The following table gives the density of states near the Fermi level and Fermi velocity of 11 crystals of space group P4/mmm. The values are results of PBEsol calculations carried out in SIESTA. No relaxation was performed at this stage. The structures had already been relaxed with r2SCAN. The mean atomic mass is not a calculated result. It follows directly from the chemical formula.

```
crystal	DOS within 0.2 eV of the Fermi level (states/eV per atom)	mean atomic mass (u)	mean Fermi velocity (×10⁵ m/s)
ZnPtTeSe	0.320	117	10.035
ZrTiCN	0.326	41	6.172
ZrMoC2	0.430	53	6.217
CuPt2W	0.444	159	5.842
TiNbN2	0.471	42	7.599
TiRu2W	0.731	108	4.394
VCu3	0.734	60	3.671
TiTaRu2	0.811	108	3.212
Nb2CuRu	0.817	88	3.061
TaNbRu2	0.892	119	3.855
PdPt	1.899	151	3.222
```

Of the crystals in the table, ZnPtTeSe has the highest Fermi velocity, at 10.035 ×10⁵ m/s, and Nb2CuRu the lowest, at 3.061 ×10⁵ m/s. Sorting the table by density of states near the Fermi level shows the Fermi velocity decreasing for the most part. TiNbN2 and ZrTiCN do not fit the pattern. With 0.471 states/eV per atom, TiNbN2 has a higher density of states near the Fermi level than ZrTiCN with 0.326 states/eV per atom, yet the Fermi velocity of TiNbN2 (7.599 ×10⁵ m/s) is higher than that of ZrTiCN (6.172 ×10⁵ m/s). The same holds for TaNbRu2 relative to TiTaRu2. Its density of states near the Fermi level is higher (0.892 states/eV per atom against 0.811 states/eV per atom), while its Fermi velocity is higher (3.855 ×10⁵ m/s against 3.212 ×10⁵ m/s).